Computed density of states near the Fermi level and substitution energy of point defects in crystals that contain hafnium

Below you will find 9 point defects in crystals that contain hafnium with their density of states near the Fermi level and substitution energy, all of them computed with PBEsol in Quantum ESPRESSO.

```
crystal    crystal structure                                                                defect  DOS within 0.4 eV of the Fermi level (states/eV per atom)  substitution energy (eV)
Hf2Au                 I4/mmm  Zr-doped, −0.75% biaxial strain in the (001) plane, cell of 27 atoms                                                      0.491                      0.04
Hf2TiN3               I4/mmm                                            Zr-doped, cell of 30 atoms                                                      0.354                      0.06
Hf4Al3                P6/mmm                                            Zn-doped, cell of 28 atoms                                                      0.500                      0.30
HfNbN2                 P-6m2                                            Ta-doped, cell of 36 atoms                                                      0.330                      1.18
HfTaNb2N4               P3m1                                             C-doped, cell of 32 atoms                                                      0.238                      1.63
Hf4CrN5                 I4/m                                             C-doped, cell of 30 atoms                                                      0.380                      1.69
HfTi2N3                P-3m1                                             C-doped, cell of 24 atoms                                                      0.344                      1.73
Zr5HfN6                 Pmmm                                             P-doped, cell of 24 atoms                                                      0.324                      3.18
HfTi3N2                 Amm2                                            As-doped, cell of 24 atoms                                                      0.514                      4.25
```

As-doped HfTi3N2 has the highest density of states near the Fermi level in the table, 0.514 states/eV per atom, and C-doped HfTaNb2N4 the lowest, 0.238 states/eV per atom. I don't see a clear connection between the density of states near the Fermi level and the substitution energy in these results. With densities of states near the Fermi level of 0.330 states/eV per atom and 0.324 states/eV per atom, Ta-doped HfNbN2 and P-doped Zr5HfN6 hardly differ in this respect. In substitution energy, though, they are clearly apart: 1.18 eV for Ta-doped HfNbN2 and 3.18 eV for P-doped Zr5HfN6.